# A table of basal-plane phonon-limited resistivity at 300 K and elastic constant C33 for crystals that contain aluminium

For 10 crystals that contain aluminium we list here the basal-plane phonon-limited resistivity at 300 K and elastic constant C33, which were obtained from calculations with PBEsol, carried out in the unnamed code.

| crystal | basal-plane phonon-limited resistivity at 300 K (μΩ cm) | C33 (GPa) |
|---|---|---|
| TiAl2W5 (P-4m2) | 85 | 452.8 |
| TiTa3Al2C2 (P3m1) | 15 | 325.7 |
| TiAl2Mo3C2 (P3m1) | 13 | 328.1 |
| AlCuIr (P3m1) | 17 | 357.9 |
| Zr3Al3Cu2Pt (P-62m) | 66 | 219.4 |
| Al3PtRu2 (P4/mmm) | 8 | 366.3 |
| AlWMoC (P3m1) | 24 | 424.1 |
| TaAl3Ru2 (P4mm) | 37 | 264.4 |
| BaAlGa (P-6m2) | 91 | 64.1 |
| Ta2Al3Pt (R-3m) | 22 | 399.1 |

In this table the elastic constant C33 does not follow the basal-plane phonon-limited resistivity at 300 K in any evident manner. Grouping the crystals shows a mean basal-plane phonon-limited resistivity at 300 K of 17 μΩ cm for the 3 that contain carbon, set against 47 μΩ cm for all the others. The highest basal-plane phonon-limited resistivity at 300 K in the table belongs to BaAlGa and the lowest to Al3PtRu2, the two values being 91 μΩ cm and 8 μΩ cm.